I've put the density and mean nearest-neighbour distance of 15 crystals of space group I4_1/amd into the table below. The figures come from PET-OMat-S calculations run in UPET. The mean atomic masses come straight from the chemical formulae rather than from the calculations.

| crystal | density (g/cm³) | mean nearest-neighbour distance (Å) | mean atomic mass (u) |
|---|---|---|---|
| Rb | 1.49 | 4.705 | 85.47 |
| Si2C | 2.85 | 1.938 | 22.73 |
| Mg2NF | 3.00 | 2.144 | 20.40 |
| CaTi2S4 | 3.15 | 2.477 | 37.72 |
| ZrSiS4 | 3.17 | 2.218 | 41.26 |
| SiO2 | 3.77 | 1.773 | 20.03 |
| PrMg2 | 3.81 | 3.256 | 63.17 |
| Mn2AlO4 | 4.37 | 1.886 | 28.69 |
| NaBiS2 | 5.11 | 2.828 | 74.02 |
| GeO2 | 5.34 | 1.890 | 34.88 |
| SnO2 | 5.87 | 2.087 | 50.24 |
| LiTlO2 | 8.07 | 2.282 | 60.83 |
| Mo2N | 9.45 | 2.117 | 68.64 |
| LiAu | 10.27 | 2.789 | 101.95 |
| TaMo | 13.60 | 2.800 | 138.45 |

There is a general tendency for the mean nearest-neighbour distance to be larger where the mean atomic mass is higher. There are exceptions, such as Mo2N compared with CaTi2S4. The mean atomic mass is higher for Mo2N, at 68.64 u rather than 37.72 u, and yet the mean nearest-neighbour distance is smaller, at 2.117 Å rather than 2.477 Å. Going down the group in the series SiO2 1.773 Å, GeO2 1.890 Å, SnO2 2.087 Å, the mean nearest-neighbour distance rises at every step. Of all the crystals here, Rb has the largest mean nearest-neighbour distance (4.705 Å) and SiO2 the smallest (1.773 Å).